Computed maximum atomic spin moment and degree of spin polarisation near the Fermi level for crystals that contain iron

For 8 crystals that contain iron, the table lists maximum atomic spin moment and degree of spin polarisation near the Fermi level. These are calculated values, obtained with LDA in the unnamed code. These calculations start from structures relaxed earlier with PBEsol. Unlike the other values, the mean atomic mass does not depend on the calculations, only on the formula.

| crystal | structure | mean atomic mass (u) | max. spin moment of an atom (μB) | degree of spin polarisation (%) |
|---|---|---|---|---|
| MnFe2Ni5 | C222 | 57.51 | 2.588 | 20.91 |
| Fe2Co3Cu3 | P4mm | 59.89 | 2.551 | 51.19 |
| FeGe | P2_13 | 64.24 | 1.020 | 48.79 |
| FeRuBi2O6 | P4/mmm | 67.09 | 3.020 | 38.83 |
| MnFeNi5Pt | Immm | 74.92 | 3.039 | 26.00 |
| FeSn | P2_13 | 87.28 | 1.278 | 69.49 |
| FeCoNiPt | Pmmm | 92.14 | 2.791 | 33.64 |
| FePb | P2_13 | 131.52 | 2.219 | 64.66 |

The degree of spin polarisation near the Fermi level is highest for FeSn, at 69.49 %, and lowest for MnFe2Ni5, at 20.91 %. The table suggests that the degree of spin polarisation near the Fermi level tends to be lower in crystals whose maximum atomic spin moment is larger, at least as a rule. The trend breaks down for FeRuBi2O6 and MnFe2Ni5. Although FeRuBi2O6 has the larger maximum atomic spin moment of the two (3.020 μB and 2.588 μB), its degree of spin polarisation near the Fermi level is higher than that of MnFe2Ni5 (38.83 % and 20.91 %). With a maximum atomic spin moment of 2.588 μB, MnFe2Ni5 is very close to Fe2Co3Cu3 at 2.551 μB. Their degree of spin polarisation near the Fermi level is another matter, at 20.91 % and 51.19 % respectively. If you take the 3 crystals that contain nickel, their mean degree of spin polarisation near the Fermi level comes to 26.85 %, against 54.59 % for the remainder.